**Results for crystals that contain platinum: net spin moments per atom**

With SIESTA, the net spin moments per atom were computed at the LDA level for 7 crystals that contain platinum, which are collected in the following table. These calculations were performed on structures that had already been relaxed at the PBEsol level. The mean atomic mass listed in the table follows from the formula of each crystal rather than from the computed results.

```
crystal,net moment per atom (μB),mean atomic mass (u)
NiPd2Pt2Ge (Pmmm),0.13,122
Co3Pt2Re3 (P-6m2),0.27,141
VPt3 (Cu3Au type),0.31,159
AlCo2Pt (Pmmm),0.55,85
Mn2Pd5Pt (P4/mmm),1.05,105
MnCo9Pt2 (P-3m1),1.28,81
Co3Pt (Cmmm),1.33,93
```

For most crystals in the table, a larger net spin moment per atom is accompanied by a lower mean atomic mass. One deviation is found for VPt3 and NiPd2Pt2Ge. The net spin moment per atom is 0.31 μB for VPt3 and 0.13 μB for NiPd2Pt2Ge, while the mean atomic mass is 159 u and 122 u, so the mean atomic mass of VPt3 is higher despite its larger net spin moment per atom. At the upper end of the range of net spin moment per atom lies Co3Pt with 1.33 μB. At the lower end lies NiPd2Pt2Ge with 0.13 μB.